### Calculated distance to the site's neighbours, substitution energy and maximum gap near the Fermi level of point defects in crystals that contain oxygen

For 9 point defects in crystals that contain oxygen, the distance to the site's neighbours, substitution energy and maximum gap near the Fermi level were calculated in VASP 6.6.1 at the SG4 level and are listed in the table.

```
crystal   crystal structure                      defect  mean distance to neighbours (Å)  substitution energy (eV)  max. gap near the Fermi level (eV)
ZrSiO4             I4_1/amd  Ge-doped, cell of 36 atoms                            1.732                       3.7                                 4.7
SrSiO3     cubic perovskite  Sn-doped, cell of 40 atoms                            1.998                       3.3                                 2.5
LiNbO3                  R3c   H-doped, cell of 70 atoms                            2.344                       2.2                                 3.3
Y2CN2O2            P6_3/mmc  Si-doped, cell of 42 atoms                            1.581                       1.9                                 2.0
ZrO2                 P2_1/c  Ce-doped, cell of 24 atoms                            2.262                       0.8                                 2.1
SrSnO3                 Imma  Ge-doped, cell of 30 atoms                            1.938                       0.2                                 1.7
Sc2Si2O7               C2/m  Lu-doped, cell of 33 atoms                            2.228                      −0.1                                 4.5
BaTiO3                 Amm2   Y-doped, cell of 40 atoms                            2.734                      −0.3                                 2.0
ZrGeO4               I4_1/a  Si-doped, cell of 24 atoms                            1.672                      −2.9                                 4.0
```

The substitution energy varies without a clear pattern when the crystals are ordered by distance to the site's neighbours. The distance to the site's neighbours is largest for Y-doped BaTiO3 and smallest for Si-doped Y2CN2O2, with values of 2.734 Å and 1.581 Å. Only neutral defects are considered. Their energies assume atoms are exchanged with the pure elements.